Table of density of states near the Fermi level and density: crystals of space group P4/mmm

For 8 crystals of space group P4/mmm, the table shows density of states near the Fermi level and density. These are results of PBE calculations run in CP2K 2026.2.

```
crystal	DOS within 0.2 eV of the Fermi level (states/eV per atom)	density (g/cm³)
NaCu4Se3	0.388	5.6
MgNiH2	0.178	4.0
NiRuSi4	0.355	5.3
Ba2HfNbO6	0.250	7.3
NbCo2Cu	0.681	8.9
Zn2GaNi3	0.468	8.5
Al2Cu	0.307	4.0
PdIr	1.282	16.7
```

PdIr has the highest density of states near the Fermi level in the table, at 1.282 states/eV per atom, and MgNiH2 the lowest, at 0.178 states/eV per atom. The density and the density of states near the Fermi level broadly rise together in this table. Ba2HfNbO6 goes against this. Its density is higher than that of NiRuSi4 (7.3 g/cm³ against 5.3 g/cm³), yet its density of states near the Fermi level is lower (0.250 states/eV per atom against 0.355 states/eV per atom).